Outward shift of the neighbours, maximum gap near the Fermi level and maximum shift of a host atom of point defects in crystals that contain sulfur, calculated values

For this sheet I ran PBE calculations in Quantum ESPRESSO on 11 point defects in crystals that contain sulfur. The table gives the resulting outward shift of the neighbours, maximum gap near the Fermi level and maximum shift of a host atom.

<table>
<tr><th>crystal</th><th>crystal structure</th><th>defect</th><th>mean outward shift of neighbours (Å)</th><th>max. gap near the Fermi level (eV)</th><th>max. shift of a host atom (Å)</th></tr>
<tr><td>BaHfS3</td><td>cubic perovskite</td><td>S vacancy, cell of 39 atoms</td><td>0.131</td><td>0.9</td><td>0.3</td></tr>
<tr><td>Zn3Cd2SeS4</td><td>R3m</td><td>Zn vacancy (site 3 of 3), cell of 29 atoms</td><td>0.098</td><td>1.2</td><td>0.1</td></tr>
<tr><td>Pb2SeS</td><td>R-3m</td><td>Se-on-S antisite, cell of 28 atoms</td><td>0.057</td><td>0.4</td><td>0.1</td></tr>
<tr><td>W2MoS6</td><td>–</td><td>S vacancy (next to 2 Mo and 1 W), sheet, cell of 26 atoms</td><td>−0.014</td><td>0.9</td><td>0.1</td></tr>
<tr><td>Pb4TeSeS2</td><td>R3m</td><td>S-on-Se antisite, −2% biaxial strain in the (0001) plane, cell of 32 atoms</td><td>−0.056</td><td>0.3</td><td>0.1</td></tr>
<tr><td>ZnCdSeS</td><td>P3m1</td><td>S-on-Se antisite, +1% biaxial strain in the (0001) plane, cell of 36 atoms</td><td>−0.087</td><td>1.1</td><td>0.1</td></tr>
<tr><td>KS</td><td>P-62m</td><td>S vacancy (site 2 of 2), cell of 35 atoms</td><td>−0.181</td><td>1.6</td><td>0.2</td></tr>
<tr><td>Zn6Te2Se3S</td><td>P3m1</td><td>Te vacancy (site 2 of 2), cell of 35 atoms</td><td>−0.203</td><td>0.6</td><td>0.8</td></tr>
<tr><td>ZnHgS2</td><td>P3m1</td><td>Hg vacancy (site 3 of 3), cell of 35 atoms</td><td>−0.204</td><td>0.3</td><td>0.3</td></tr>
<tr><td>CaSO4</td><td>F-43m</td><td>S vacancy, cell of 23 atoms</td><td>−0.224</td><td>2.3</td><td>0.3</td></tr>
<tr><td>Mg2Cd2SeS3</td><td>Cmmm</td><td>Se vacancy, −1% biaxial strain in the (010) plane, cell of 31 atoms</td><td>−0.276</td><td>0.9</td><td>1.3</td></tr>
</table>

Sorting the crystals by maximum gap near the Fermi level does not bring their outward shift of the neighbours into any recognisable order.